Calculated values of substitution energy and change in volume per atom for gold-doped crystals

Calculations with PET-OMat-S in UPET 0.3.1 supply the substitution energy and change in volume per atom of 12 gold-doped crystals, and the table collects the results.

```
crystal     crystal structure                                                             defect  substitution energy (eV)  change in volume (%)
BeSe              zinc blende                                         Au-doped, cell of 54 atoms                     2.576                  2.00
Co2PdPtSi2              P-4m2                                         Au-doped, cell of 24 atoms                     0.921                  0.76
Ir                        hcp                                         Au-doped, cell of 36 atoms                     1.255                  0.65
Zr2Ni                  I4/mcm                                         Au-doped, cell of 24 atoms                    -0.125                  1.94
ThNi2             cubic Laves                                         Au-doped, cell of 24 atoms                     0.024                  2.48
CoNiSi4                  R-3m                                         Au-doped, cell of 24 atoms                     2.028                  4.05
ZrTi2PdSi4                 Pm                                         Au-doped, cell of 32 atoms                     1.336                  0.90
Al2CoAg                P4/mmm  Au-doped, −3% biaxial strain in the (001) plane, cell of 32 atoms                    -0.540                 -0.14
Ta2Si                  I4/mcm                                         Au-doped, cell of 24 atoms                     2.157                  1.94
Mg14ZnGa                 Amm2                                         Au-doped, cell of 32 atoms                    -1.252                 -1.84
CoSi2                    R-3m  Au-doped, −1% biaxial strain in the (111) plane, cell of 24 atoms                     1.929                  3.10
Na3In2Ag                Fd-3m                                         Au-doped, cell of 24 atoms                    -0.557                 -0.94
```

If we order the crystals by change in volume per atom, we see that those with a larger change in volume per atom mostly also have a higher substitution energy, though not in every case. Au-doped Zr2Ni and Au-doped Ir run against this tendency. Au-doped Zr2Ni has the larger change in volume per atom (1.94 % against 0.65 %), while its substitution energy of -0.125 eV is lower than the 1.255 eV of Au-doped Ir. Of all the crystals in the table, Au-doped CoNiSi4 has the largest change in volume per atom, at 4.05 %, whereas Au-doped Mg14ZnGa has the smallest change in volume per atom, at -1.84 %. Each defect here is neutral, and its energy is calculated for atoms exchanged with the pure elements.